Debye temperature and Poisson's ratio of crystals of space group R3m

The values of Debye temperature and Poisson's ratio in this table are calculated, not measured. They come from SevenNet-0 runs in SevenNet 0.13.0 for 10 crystals of space group R3m. Mean atomic masses are taken from the formulas.

```json
[
  {"crystal": "Al2PN", "mean atomic mass (u)": 25, "elastic Debye temperature (K)": 486.11, "Poisson's ratio": 0.316},
  {"crystal": "PrYO2F2", "mean atomic mass (u)": 50, "elastic Debye temperature (K)": 419.52, "Poisson's ratio": 0.300},
  {"crystal": "ScZn3InO6", "mean atomic mass (u)": 41, "elastic Debye temperature (K)": 412.79, "Poisson's ratio": 0.355},
  {"crystal": "HfTiCO", "mean atomic mass (u)": 64, "elastic Debye temperature (K)": 363.56, "Poisson's ratio": 0.353},
  {"crystal": "Mg2Cu3O5", "mean atomic mass (u)": 32, "elastic Debye temperature (K)": 331.05, "Poisson's ratio": 0.409},
  {"crystal": "Nb2MnCoSb2", "mean atomic mass (u)": 91, "elastic Debye temperature (K)": 254.67, "Poisson's ratio": 0.399},
  {"crystal": "ZrHfWMo3", "mean atomic mass (u)": 124, "elastic Debye temperature (K)": 236.29, "Poisson's ratio": 0.410},
  {"crystal": "YAgSeO", "mean atomic mass (u)": 73, "elastic Debye temperature (K)": 221.94, "Poisson's ratio": 0.369},
  {"crystal": "MgSnAs2", "mean atomic mass (u)": 73, "elastic Debye temperature (K)": 189.96, "Poisson's ratio": 0.354},
  {"crystal": "ZnBe2Cd2Te5", "mean atomic mass (u)": 95, "elastic Debye temperature (K)": 172.97, "Poisson's ratio": 0.359}
]
```

A higher mean atomic mass usually goes with a lower Debye temperature here. This is a tendency, not a strict rule. PrYO2F2 has a higher mean atomic mass than Mg2Cu3O5, at 50 u against 32 u. Yet its Debye temperature is higher, at 419.52 K against 331.05 K. Of all entries, Al2PN shows the highest Debye temperature (486.11 K). The lowest Debye temperature belongs to ZnBe2Cd2Te5 (172.97 K).